The following table contains the band gap, electron affinity and ionisation energy of 6 sheets that contain selenium. These values were obtained by calculation with HSEsol, run in VASP. Relaxation of the crystal structures had been carried out beforehand with r2SCAN+D3(BJ).

```
crystal,form,band gap (eV),electron affinity (eV),ionisation energy (eV)
Sb4Te5Se,3 layers,0.5,4.52,5.0
BiSbTe2Se,2 layers,0.8,4.57,5.4
Bi2Te2Se,2 layers,0.9,4.69,5.6
In2TeSe,2 layers,1.6,4.22,5.8
Hf2TiSe3S3,single layer,1.0,5.19,6.2
ZrSn3Se8,2 layers,0.9,5.77,6.7
```

No crystal in the table exceeded ZrSn3Se8 in ionisation energy (6.7 eV), and none fell below Sb4Te5Se (5.0 eV). On the whole, where the band gap was larger, the ionisation energy was higher too. One exception was In2TeSe, whose band gap of 1.6 eV was larger than the 0.9 eV of ZrSn3Se8, while its ionisation energy, 5.8 eV, was lower than that of ZrSn3Se8, 6.7 eV.